Table of longitudinal speed of sound, transverse speed of sound and density of states near the Fermi level for crystals of three elements

11 crystals of three elements. Columns: longitudinal speed of sound, transverse speed of sound and density of states near the Fermi level. Values calculated with PBE, run in VASP.

| crystal | structure | longitudinal speed of sound (km/s) | transverse speed of sound (km/s) | DOS within 0.2 eV of the Fermi level (states/eV per atom) |
|---|---|---|---|---|
| Cs2WCl6 | Fm-3m | 2.0 | 1.067 | 1.470 |
| Sc2PI3 | P4/mmm | 4.2 | 2.428 | 0.456 |
| CuRh2Sn | Heusler | 5.0 | 2.454 | 0.401 |
| NiBiO3 | R3c | 4.7 | 2.491 | 0.369 |
| ZrWC | P3m1 | 5.5 | 2.729 | 0.519 |
| Ti2ZnPd | P4mm | 5.4 | 2.751 | 0.681 |
| Nb2WMo2 | I4/mmm | 5.6 | 2.907 | 0.538 |
| HfWO4 | Cmmm | 6.0 | 2.919 | 0.758 |
| NbSiC2 | P-4m2 | 7.2 | 3.123 | 0.667 |
| TaRuC2 | P4/mmm | 6.3 | 3.126 | 0.712 |
| Al3CuPt | P3m1 | 5.5 | 3.140 | 0.206 |

Of all entries, Al3CuPt has the highest transverse speed of sound and Cs2WCl6 the lowest (3.140 km/s and 1.067 km/s). Where the transverse speed of sound is higher, the longitudinal speed of sound is mostly higher too. Exception: Al3CuPt has the higher transverse speed of sound (3.140 km/s vs 2.919 km/s for HfWO4), but its longitudinal speed of sound is lower (5.5 km/s vs 6.0 km/s).